Computed values for point defects in crystals that contain tin: distance to the site's neighbours, substitution energy and change in volume per atom

Below, 7 point defects in crystals that contain tin are compared by their distance to the site's neighbours, substitution energy and change in volume per atom, each calculated with PBE+D3 as implemented in CP2K.

```
crystal      crystal structure                                                                 defect  mean distance to neighbours (Å)  substitution energy (eV)  change in volume (%)
Sn2TeSeS2                 P3m1  Bi-doped, −0.75% biaxial strain in the (0001) plane, cell of 24 atoms                            3.010                      -0.3                 3.559
Si5SnC6                     Cm                                              B-doped, cell of 24 atoms                            1.992                       1.6                 1.662
ZnSnTe2                    R3m                                             Hg-doped, cell of 28 atoms                            2.816                       0.7                 1.286
Sn4Te3Se2S3                 Pm                                             Cl-doped, cell of 24 atoms                            2.885                      -0.9                 0.469
Ge2SnN4                   Imma                                              C-doped, cell of 28 atoms                            2.093                       2.9                 0.894
CdSn5O6                   Pmm2                                             Sb-doped, cell of 24 atoms                            2.145                       0.7                -1.342
Sn2TeS3                   R-3m                                             Cl-doped, cell of 24 atoms                            2.870                      -1.2                -1.557
```

Among these crystals, C-doped Ge2SnN4 has the highest substitution energy at 2.9 eV, while Cl-doped Sn2TeS3 has the lowest at -1.2 eV. Broadly, crystals with a larger distance to the site's neighbours tend to have a lower substitution energy. Still, there are departures from the trend, such as Bi-doped Sn2TeSeS2 and Cl-doped Sn2TeS3. Here Bi-doped Sn2TeSeS2 has the larger distance to the site's neighbours, at 3.010 Å against 2.870 Å, while its substitution energy is higher, at -0.3 eV against -1.2 eV.

All defects considered here are neutral. Their energies are for atoms exchanged with the pure elements.